The Fermi velocity, volume per atom and density of states near the Fermi level shown here for 12 crystals that contain silicon come from rVV10 calculations run in VASP. The mean atomic mass is not a calculated result but follows from the formula.

```
crystal           mean Fermi velocity (×10⁵ m/s)  mean atomic mass (u)  volume per atom (Å³)  DOS within 0.2 eV of the Fermi level (states/eV per atom)
RuSi2 (fluorite)                             5.1                    52                 15.69                                                       0.80
PtSi (rock salt)                             8.7                   112                 16.70                                                       0.45
FeSi2 (P4/mmm)                               2.2                    37                 12.71                                                       0.40
SnGeSiC (R3m)                                7.7                    58                 18.41                                                       0.40
PtSi (CsCl type)                             8.5                   112                 15.10                                                       0.40
CoSi2 (fluorite)                             7.3                    38                 13.04                                                       0.36
PtSi (wurtzite)                              8.7                   112                 20.31                                                       0.35
SiPbSb2 (R3m)                                4.7                   120                 36.32                                                       0.31
NiSi2 (fluorite)                             7.1                    38                 13.72                                                       0.31
WSiGe (I4mm)                                 4.6                    95                 14.87                                                       0.21
SiPbAs2 (R3m)                                3.9                    96                 29.89                                                       0.19
MoSiGe (I4mm)                                4.1                    66                 14.80                                                       0.16
```

Of all entries, SiPbSb2 has the largest volume per atom, at 36.32 Å³, and FeSi2 the smallest, at 12.71 Å³. Where the mean atomic mass is higher, the volume per atom tends to be larger too.

Not every pair follows this. For PtSi (CsCl type), the mean atomic mass is higher than for SnGeSiC (112 u against 58 u), but the volume per atom is smaller (15.10 Å³ against 18.41 Å³). For WSiGe, mean atomic mass is 95 u and volume per atom is 14.87 Å³. For SiPbAs2, mean atomic mass is nearly the same at 96 u, while volume per atom is clearly different at 29.89 Å³.